Here we look at 12 films with (111) faces. For each one, the table gives the band gap and electron affinity as calculated with HSE06@PBE using GPAW 26.7.0. Before these calculations, the crystal structures had been relaxed with PBEsol.

```
crystal        crystal structure                     film  band gap (eV)  electron affinity (eV)
SrF2(111)               fluorite                    6.6 Å            8.4                     1.1
SrCl2(111)              fluorite                   16.0 Å            6.6                     1.6
CaCl2(111)              fluorite                    7.6 Å            6.6                     1.7
PbF2(111)               fluorite                   10.2 Å            5.6                     2.1
Li2S(111)           antifluorite                   13.1 Å            4.4                     0.9
Cs2SnCl6(111)              Fm-3m                    6.0 Å            4.3                     3.5
Li2O(111)           antifluorite                   13.2 Å            4.3                     0.9
SnF2(111)               fluorite                   16.7 Å            4.2                     2.2
Na4Li2S3(111)                  –  11 Å, Li at the surface            3.7                     2.2
C(111)                   diamond          6.2 Å, H-capped            3.7                     0.8
Na2O(111)           antifluorite                   19.2 Å            3.1                     1.3
Mg2Si(111)          antifluorite                   14.6 Å            0.9                     2.6
```

Within this table, knowing the band gap of a crystal does not help to predict its electron affinity in any clear way. Among these crystals, Cs2SnCl6(111) has the largest electron affinity (3.5 eV). The smallest value, 0.8 eV, is found for C(111).